Oxygen vacancies and their calculated maximum atomic spin moment, defect formation energy and outward shift of the neighbours

The following table holds 6 oxygen vacancies. For each of them the maximum atomic spin moment, defect formation energy and outward shift of the neighbours were calculated with LDA, and the program used was VASP 6.6.1.

| crystal | crystal structure | defect | max. spin moment of an atom (μB) | defect formation energy (eV) | mean outward shift of neighbours (Å) |
|---|---|---|---|---|---|
| Mn2MoSnO7 | Cm | O vacancy (site 1 of 5), cell of 32 atoms | 4.040 | 3.02 | -0.183 |
| FeH2SO5 | C2/c | O vacancy (3-fold site), cell of 35 atoms | 3.604 | 3.19 | -0.044 |
| CrClO | – | O vacancy, sheet, cell of 23 atoms | 2.802 | 5.25 | -0.013 |
| InFeO3 | P6_3/mmc | O vacancy (3-fold site), cell of 29 atoms | 2.249 | 3.30 | 0.220 |
| HfTi2VO8 | Cmmm | O vacancy (next to 1 Hf and 2 Ti), cell of 23 atoms | 1.384 | 5.16 | 0.298 |
| Mg4CdCuO6 | P2/m | O vacancy (site 4 of 4), cell of 23 atoms | 0.001 | 5.27 | 0.175 |

On the whole, the maximum atomic spin moment is smaller where the outward shift of the neighbours is larger, although this is a tendency and not a strict rule. The O vacancy in InFeO3 and the O vacancy in Mg4CdCuO6 go against the tendency. Although the outward shift of the neighbours of the O vacancy in InFeO3 is larger (0.220 Å versus 0.175 Å), its maximum atomic spin moment is larger than that of the O vacancy in Mg4CdCuO6 (2.249 μB versus 0.001 μB). The outward shift of the neighbours is largest for the O vacancy in HfTi2VO8, at 0.298 Å, and smallest for the O vacancy in Mn2MoSnO7, at -0.183 Å.